For 8 films that contain rhodium, the mean nearest-neighbour distance and surface energy were calculated with PBEsol, using GPAW 26.7.0, and are listed in the table.

| crystal | crystal structure | film | mean nearest-neighbour distance (Å) | surface energy (J/m²) |
|---|---|---|---|---|
| Rb2LiRhCl6(10-10) | P-3m1 | 6.0 Å | 2.538 | 0.12 |
| BaRh2As2(101) | I4/mmm | 11.5 Å | 2.576 | 0.94 |
| BaRh2AsP(100) | I4mm | 4.0 Å | 2.471 | 1.13 |
| RhSn(001) | P2_13 | 5.1 Å | 2.629 | 1.17 |
| LiRh(11-20) | WC type | 6.6 Å | 2.571 | 1.76 |
| RhPSe(110) | P2_13 | 8.2 Å | 2.292 | 1.94 |
| TiRh(11-20) | R-3m | 7.3 Å | 2.556 | 2.05 |
| MnRh(110) | CsCl type | 10.6 Å | 2.546 | 2.26 |

At 2.629 Å, the mean nearest-neighbour distance of RhSn(001) is the largest in the set. At the other end is RhPSe(110), with 2.292 Å. There is no clear connection between the mean nearest-neighbour distance and the surface energy of these crystals. Compare Rb2LiRhCl6(10-10) (mean nearest-neighbour distance 2.538 Å, surface energy 0.12 J/m²) with MnRh(110) (mean nearest-neighbour distance 2.546 Å, surface energy 2.26 J/m²): the first property is nearly equal, the second is not.